Minimum optical phonon frequency, effective hole mass, maximum zone-centre phonon frequency without LO shift and volume per atom computed for crystals that contain aluminium

For 18 crystals that contain aluminium, minimum optical phonon frequency, effective hole mass, maximum zone-centre phonon frequency without LO shift and volume per atom were calculated with LDA using the unnamed plane-wave code and are tabulated below.

```
crystal     structure  min. optical phonon at Γ (cm⁻¹)  hole mass (mₑ)  max. phonon at Γ, no LO shift (cm⁻¹)  volume per atom (Å³)
AlGa3SbAs3       Pmm2                            54.82           0.084                                 367.4                 23.48
GaAlAs2         P-4m2                            84.26           0.155                                 373.5                 22.16
AlGa3SbP3        Pmm2                            59.92           0.200                                 419.6                 21.57
AlIn3P4         P-43m                            65.38           0.226                                 401.1                 23.43
AlGa3P4         P-43m                            98.98           0.245                                 437.4                 19.71
Al6Sb3As2P       P3m1                            35.93           0.261                                 426.5                 24.87
AlB3P4          P-43m                           212.49           0.299                                 707.0                 13.40
Al3AsP2          P3m1                            76.07           0.309                                 439.4                 20.77
YSc2Al2N5        Imm2                          −182.66           0.395                                 739.1                 10.58
YAl2N3          P-3m1                           139.62           0.436                                 727.0                 10.04
ScAlGa2Se6         R3                            72.50           0.789                                 295.1                 21.12
LaScAl2O6      P4/mmm                          −250.59           0.819                                 913.5                  9.78
ScAlO3       P6_3/mmc                           136.15           1.056                                 801.6                 10.02
ScAlGa2S6          R3                            92.35           1.129                                 380.2                 18.03
AlGaO3            R3c                           197.18           1.466                                 721.9                  8.84
ScAlGa2O6          R3                           179.49           1.970                                 694.5                  9.59
NbAlSiGeO8      I-4m2                           111.09           2.265                                1020.3                  9.90
AlInO3            R3c                           149.37           2.536                                 693.7                  9.90
```

At 2.536 mₑ, the effective hole mass of AlInO3 is the largest effective hole mass in the table. At 0.084 mₑ, that of AlGa3SbAs3 is the smallest effective hole mass. In most cases a crystal with a larger effective hole mass has a smaller volume per atom.

ScAlGa2Se6 is an exception: its effective hole mass is larger than that of AlB3P4 (0.789 mₑ against 0.299 mₑ), yet its volume per atom is larger (21.12 Å³ against 13.40 Å³). Another exception: Al6Sb3As2P exceeds GaAlAs2 in effective hole mass (0.261 mₑ against 0.155 mₑ), while its volume per atom of 24.87 Å³ is larger than the 22.16 Å³ of GaAlAs2. Mean effective hole mass: 1.685 mₑ for the 6 crystals that contain oxygen, 0.377 mₑ for the rest. As is usual for LDA, volumes are slightly underestimated and densities slightly overestimated. Negative frequencies in this table denote imaginary frequencies. They indicate that the structure is not stable in this form.